### Films that contain cadmium and their calculated electron affinity, band gap and ionisation energy

Calculations with HSE06@PBE in GPAW provide the electron affinity, band gap and ionisation energy of the 11 films that contain cadmium compiled below. The calculations used structures previously relaxed with PBE.

```
crystal             crystal structure                   film  electron affinity (eV)  band gap (eV)  ionisation energy (eV)
CdSnO3(100)                      C2/m                 17.4 Å                    6.07          2.065                     8.1
Cd2SnO4(010)                     Pbam                 15.2 Å                    5.38          1.734                     7.1
Cd3Hg3Te2S4(11-20)                  –  7 Å, S at the surface                    4.92          1.113                     6.0
CdF2(111)                    fluorite                  9.5 Å                    4.85          5.120                    10.0
ZnCdHg2S4(010)                     Cm                  8.2 Å                    4.44          2.072                     6.5
Cd3Te2Se(11-20)                  P3m1                  9.2 Å                    3.95          1.944                     5.9
Cd4Se3S(010)                       Cm                  6.5 Å                    3.95          2.536                     6.5
MgCdTe2(11-20)                    R3m                  7.0 Å                    3.42          2.522                     5.9
MgCdSe2(11-20)                   P3m1                  4.3 Å                    3.38          3.425                     6.8
ZnCdTe2(11-20)                   P3m1                  6.7 Å                    3.36          2.582                     5.9
BeCdHgTe3(11-20)                 P3m1                  4.5 Å                    3.25          2.597                     5.9
```

The data show a tendency for the electron affinity to be larger in crystals whose ionisation energy is higher. MgCdSe2(11-20) and Cd3Hg3Te2S4(11-20) run counter to this trend. The ionisation energy is 6.8 eV for MgCdSe2(11-20) and 6.0 eV for Cd3Hg3Te2S4(11-20), whereas the electron affinity is 3.38 eV and 4.92 eV, so that the electron affinity of MgCdSe2(11-20) is smaller despite its higher ionisation energy.

Separating the 5 crystals that contain tellurium from the others gives mean ionisation energy values of 5.9 eV and 7.5 eV, respectively. Cd3Hg3Te2S4(11-20) (6.0 eV) and MgCdTe2(11-20) (5.9 eV) are nearly matched in ionisation energy. Their electron affinity, by contrast, is 4.92 eV and 3.42 eV, respectively.